## Net spin moment per atom, formation energy and volume per atom of crystals of space group C2

For 16 crystals of space group C2, the net spin moment per atom, formation energy and volume per atom given below were obtained from PBE+U calculations performed with VASP. The values of the mean atomic mass derive from the formula of each crystal, not from the calculations.

```
crystal       net moment per atom (μB)  mean atomic mass (u)  formation energy (eV/atom)  volume per atom (Å³)
La8Fe4O17                        0.069                    55                       -3.13                 14.04
Sr3V4O9                          0.500                    38                       -2.75                 12.95
Cr2OF5                           0.625                    27                       -2.73                 12.28
Cs4CdCo3F12                      0.150                    52                       -2.67                 17.88
V3CrO6                           0.000                    30                       -2.48                 10.62
Li4VCr3O8                        0.063                    23                       -2.43                  9.24
Li3V4FeO12                       0.150                    24                       -2.34                 12.05
Mn5Be3Co4O16                     0.179                    28                       -1.94                  9.45
BaCo2Sb2O7                       0.000                    51                       -1.84                 18.54
CrCo4SiO8                        0.143                    32                       -1.83                 10.26
MnCuAs2O7                        0.000                    35                       -1.61                 12.97
Ca4Ni9O17                        0.467                    32                       -1.60                 11.38
Na3GdI6                          0.700                    99                       -1.56                 41.56
Mn2ZnCo2O8                       0.538                    32                       -1.55                 11.36
FeCoTe3O8                        0.000                    48                       -1.53                 15.48
Eu2Os3B5                         1.403                    93                       -0.34                 14.64
```

For most of the crystals, a larger volume per atom goes together with a higher mean atomic mass. One departure from the trend involves Cr2OF5 and CrCo4SiO8: Cr2OF5 has the larger volume per atom of the two (12.28 Å³ versus 10.26 Å³) but the lower mean atomic mass (27 u versus 32 u). Of all entries, Na3GdI6 shows the largest volume per atom, 41.56 Å³, and Li4VCr3O8 the smallest, 9.24 Å³. Averaged over the 13 crystals that contain oxygen, the volume per atom is 12.36 Å³, and over the others 24.69 Å³.